Computed bulk modulus, c-axis lattice thermal conductivity at 300 K, transverse speed of sound and Poisson's ratio in a set of crystals that contain indium

The following values of bulk modulus, c-axis lattice thermal conductivity at 300 K, transverse speed of sound and Poisson's ratio were obtained by calculation for 10 crystals that contain indium. All calculations used PET-OMat-S as implemented in UPET.

| crystal | bulk modulus (GPa) | c-axis lattice thermal conductivity at 300 K (W/(m K)) | transverse speed of sound (km/s) | Poisson's ratio |
|---|---|---|---|---|
| Ga2InN3 (P3m1) | 144.0 | 53 | 3.7 | 0.2575 |
| Al3Ga2InSb6 (P3m1) | 43.0 | 9 | 2.3 | 0.2598 |
| Al3GaIn2P6 (P3m1) | 71.8 | 14 | 3.4 | 0.2658 |
| Al2InAsP2 (P3m1) | 67.4 | 19 | 3.2 | 0.2681 |
| AlGa2In2Sb5 (I-4m2) | 41.4 | 7 | 2.1 | 0.2710 |
| In3AsP2 (I-4m2) | 54.0 | 27 | 2.4 | 0.2717 |
| AlIn5As3P3 (P3m1) | 55.5 | 15 | 2.5 | 0.2724 |
| AlIn5Sb3As3 (P3m1) | 42.3 | 4 | 2.0 | 0.2924 |
| GaIn2Bi3 (I-4m2) | 32.5 | 4 | 1.5 | 0.3005 |
| ScInN2 (R3m) | 127.1 | 41 | 3.1 | 0.3337 |

In general, the bulk modulus is higher where the c-axis lattice thermal conductivity at 300 K is higher. Compared with Al3GaIn2P6, In3AsP2 has a higher c-axis lattice thermal conductivity at 300 K, 27 W/(m K) against 14 W/(m K). Its bulk modulus, however, is lower: 54.0 GPa against 71.8 GPa.